For 7 point defects in crystals that contain oxygen we calculated the distance to the site's neighbours, maximum gap near the Fermi level and change in volume per atom with r2SCAN+D3(BJ), using the unnamed code, and the results are collected in the table below.

```
crystal    crystal structure                      defect  mean distance to neighbours (Å)  max. gap near the Fermi level (eV)  change in volume (%)
HfTiO4                 I-4m2   V-doped, cell of 30 atoms                            1.948                                1.89                  -0.5
NiO2               CdI2 type  Co-doped, cell of 54 atoms                            1.857                                0.81                   0.0
V2O5                    Pmmn  Ru-doped, cell of 28 atoms                            1.883                                0.84                   0.2
LiTaO3                   R3c  Na-doped, cell of 40 atoms                            2.290                                4.27                   2.1
ScAlIn2O6              P-6m2   F-doped, cell of 30 atoms                            2.107                                2.75                   2.5
GeO2                  P3_121  Bi-doped, cell of 27 atoms                            2.098                                2.22                   5.2
LiNbO3                   R3c  Br-doped, cell of 40 atoms                            2.514                                3.01                   5.6
```

Across the table, the maximum gap near the Fermi level ranges from 0.81 eV for Co-doped NiO2 to 4.27 eV for Na-doped LiTaO3. On the whole, crystals with a larger maximum gap near the Fermi level also tend to have a larger distance to the site's neighbours, although the trend is not without exceptions. A counterexample is Na-doped LiTaO3, whose maximum gap near the Fermi level (4.27 eV) is larger than that of Br-doped LiNbO3 (3.01 eV) but whose distance to the site's neighbours (2.290 Å) is smaller than the value for Br-doped LiNbO3 (2.514 Å).